### Calculated distance to the site's neighbours, maximum gap near the Fermi level and change in volume per atom of point defects in crystals that contain molybdenum

Calculations with the unnamed code at the PBE+D3(BJ) level furnish the distance to the site's neighbours, maximum gap near the Fermi level and change in volume per atom of the 12 point defects in crystals that contain molybdenum collected in the following table.

```
crystal      crystal structure                                               defect  mean distance to neighbours (Å)  max. gap near the Fermi level (eV)  change in volume (%)
W3MoS8                   P-6m2                           In-doped, cell of 48 atoms                           2.5308                                0.24                   1.6
WMo3S8                    Pmm2                            P-doped, cell of 24 atoms                           2.4158                                0.43                  -1.1
W2Mo2Se7S                   Cm                            P-doped, cell of 24 atoms                           2.4001                                0.45                  -1.6
Mo4Te3Se2S3                 Cm                                              16.7% I                           2.8211                                0.46                   0.1
WMoTe2Se2                 P3m1                            S-doped, cell of 24 atoms                           2.4129                                0.50                  -1.5
MoTe4Br                    P-1                            P-doped, cell of 24 atoms                           2.6256                                0.52                  -2.4
WMo3SeS7                  P3m1                           Cl-doped, cell of 48 atoms                           2.5086                                0.56                  -0.3
WMo3Se3S5                   Pm                            V-doped, cell of 24 atoms                           2.3769                                0.57                  -1.0
WMo3Se4S4                   Cm                                              16.7% V                           2.3930                                0.65                  -0.9
MoSe2                      R3m  7.14% Cl, −0.75% biaxial strain in the (0001) plane                           2.4783                                0.74                  -0.2
W2MoS6                      Cm                           Nb-doped, cell of 36 atoms                           2.4429                                0.79                  -0.2
MoSeS                      R3m       25% Cl, −3% biaxial strain in the (0001) plane                           2.4618                                0.82                   1.2
```

One looks in vain here for a systematic link between the maximum gap near the Fermi level and the change in volume per atom. The maximum gap near the Fermi level ranges from 0.24 eV for In-doped W3MoS8 to 0.82 eV for MoSeS with 25% Cl.